Crystals that contain zinc: minimum direct gaps

This table gives the minimum direct gaps of 10 crystals that contain zinc as calculated with PBE+rVV10L in VASP. Before these calculations, the crystal structures had been relaxed with PBE. The mean atomic mass in the table is not a calculated result but follows directly from the formula.

| crystal | structure | mean atomic mass (u) | minimum direct gap (eV) |
|---|---|---|---|
| ZnCd2Te3 | I-4m2 | 112.2 | 0.64 |
| ZnCdTe2 | R3m | 108.2 | 0.58 |
| ZnHgF4 | I4_1/amd | 57.0 | 1.50 |
| Zn2CdS3 | I-4m2 | 56.6 | 1.47 |
| Zn6SeS5 | P3m1 | 52.6 | 1.43 |
| ZrZnCu2S4 | I-4 | 51.5 | 1.35 |
| ZnCdPt2F12 | P-1 | 49.7 | 1.97 |
| ZnAl2S4 | spinel | 35.4 | 2.46 |
| CaZnF4 | I4_1/amd | 30.2 | 4.37 |
| MgZnF4 | I4_1/amd | 27.6 | 4.25 |

As a rule, where the mean atomic mass is higher, the minimum direct gap is smaller. ZnHgF4 and ZrZnCu2S4 go against this tendency: ZnHgF4 has the higher mean atomic mass (57.0 u against 51.5 u), yet its minimum direct gap is larger, 1.50 eV against 1.35 eV.